# Computed formation energy, longitudinal speed of sound and shear modulus for crystals of space group Imm2

With PET-OMAD-S in UPET, the formation energy, longitudinal speed of sound and shear modulus were calculated for 13 crystals of space group Imm2, and the table collects the results. The column of mean atomic mass is derived from the formula rather than calculated.

```
crystal,formation energy (eV/atom),longitudinal speed of sound (km/s),mean atomic mass (u),shear modulus (GPa)
SiGe5Pb4,0.2556,3.09,122.00,16
ZnCdHgTe3,-0.2951,3.12,126.86,16
MgZnHgTe3,-0.4389,3.18,112.18,14
GaIn2Sb3,-0.0845,3.62,110.77,22
Ga2InSb3,-0.1013,3.66,103.26,23
Cd3SeS2,-0.6078,3.87,80.05,15
BaSrLi2P2,-0.9553,4.78,50.13,31
TaNbSbAs,-0.3790,4.95,117.63,73
HfMoAs2,-0.6624,5.19,106.07,86
Zr8Te3SeN8,-1.6209,5.86,65.18,69
Si9Pb,0.1207,6.11,46.00,41
VWN2,-0.9610,7.19,65.70,197
Ti2NbCN2,-1.4668,8.63,38.11,162
```

Where the longitudinal speed of sound is higher, the shear modulus is mostly higher too. A counterexample is MgZnHgTe3, whose longitudinal speed of sound of 3.18 km/s is higher than the 3.09 km/s of SiGe5Pb4, while its shear modulus, 14 GPa, is lower than the 16 GPa found for SiGe5Pb4. Also contrary to the tendency, Cd3SeS2 has a higher longitudinal speed of sound than GaIn2Sb3, 3.87 km/s compared with 3.62 km/s, while its shear modulus, at 15 GPa, is lower than the 22 GPa found for GaIn2Sb3. Among the crystals, 3 contain nitrogen. Their mean shear modulus is 143 GPa, that of the others 34 GPa. In the table, the highest shear modulus belongs to VWN2 (197 GPa) and the lowest shear modulus to MgZnHgTe3 (14 GPa).